Comparison of films with (110) faces by surface energy and mean nearest-neighbour distance

For 16 films with (110) faces, the surface energy and mean nearest-neighbour distance given below were calculated with PET-OMat-S in UPET 0.3.1.

| crystal | crystal structure | film | surface energy (J/m²) | mean nearest-neighbour distance (Å) |
|---|---|---|---|---|
| HgTe(110) | zinc blende | 14.1 Å | 0.10 | 2.8265 |
| Li2AgSn(110) | Heusler | 9.2 Å | 0.54 | 2.8373 |
| AlAs(110) | rock salt | 13.0 Å | 0.67 | 2.5741 |
| Pd2BC2(110) | I4/mmm | 4.1 Å | 0.86 | 1.7091 |
| TaCrO4(110) | I4_1md | 7.0 Å | 1.19 | 1.9256 |
| Ta2NbC3(110) | I4/mmm | 6.7 Å | 1.21 | 2.1819 |
| MoSiGe(110) | I4mm | 6.9 Å | 1.70 | 2.5980 |
| GaN(110) | zinc blende | 9.7 Å | 1.74 | 1.9256 |
| TiTaSi4(110) | F222 | 4.1 Å | 1.75 | 2.4961 |
| BeFeNiSi(110) | F-43m | 5.7 Å | 2.05 | 2.2980 |
| FeNiPtMo(110) | P4mm | 3.8 Å | 2.22 | 2.4587 |
| Co2Ni(110) | I4/mmm | 8.6 Å | 2.53 | 2.4263 |
| Ni4Mo(110) | I4/m | 8.1 Å | 2.56 | 2.4809 |
| W(110) | bcc | 6.7 Å | 3.18 | 2.6900 |
| TiC(110) | rock salt | 10.7 Å | 3.35 | 2.1121 |
| HfC(110) | rock salt | 8.2 Å | 3.38 | 2.2288 |

No crystal in the table exceeds HfC(110) in surface energy, at 3.38 J/m², and none falls below HgTe(110), at 0.10 J/m². Between the surface energy and the mean nearest-neighbour distance of these crystals there is no clear connection. The surface energy is 1.74 J/m² for GaN(110) and 1.75 J/m² for TiTaSi4(110), nearly equal, whereas the mean nearest-neighbour distance is clearly different at 1.9256 Å and 2.4961 Å respectively.